This table contains 6 point defects in crystals that contain oxygen and their distance to the site's neighbours, maximum gap near the Fermi level and change in volume per atom, each calculated with RPBE in SIESTA.

```
crystal	crystal structure	defect	mean distance to neighbours (Å)	max. gap near the Fermi level (eV)	change in volume (%)
Na6PbO5	I4mm	16.7% Cd	2.248	1.1	5.6
LiAuO	I4/mmm	8.33% Pb	2.577	0.7	5.2
Zr3HfO8	Pmm2	Bi-doped, cell of 24 atoms	2.276	3.3	3.7
SnO2	P4_2/mnm	Bi-doped, cell of 24 atoms	2.249	0.6	3.5
Cu2S3O12	R-3	Zn-doped, cell of 34 atoms	2.144	4.8	0.0
Ba2Zr7O16	R-3	Ta-doped, cell of 25 atoms	2.045	3.7	-1.3
```

Zn-doped Cu2S3O12 shows the largest maximum gap near the Fermi level, 4.8 eV, while Bi-doped SnO2 shows the smallest maximum gap near the Fermi level, 0.6 eV. Where the maximum gap near the Fermi level is larger, the distance to the site's neighbours is usually smaller. The tendency does not hold for LiAuO with 8.33% Pb and Bi-doped SnO2. The maximum gap near the Fermi level of LiAuO with 8.33% Pb is larger, 0.7 eV against 0.6 eV, but its distance to the site's neighbours, 2.577 Å, is larger than that of Bi-doped SnO2, 2.249 Å.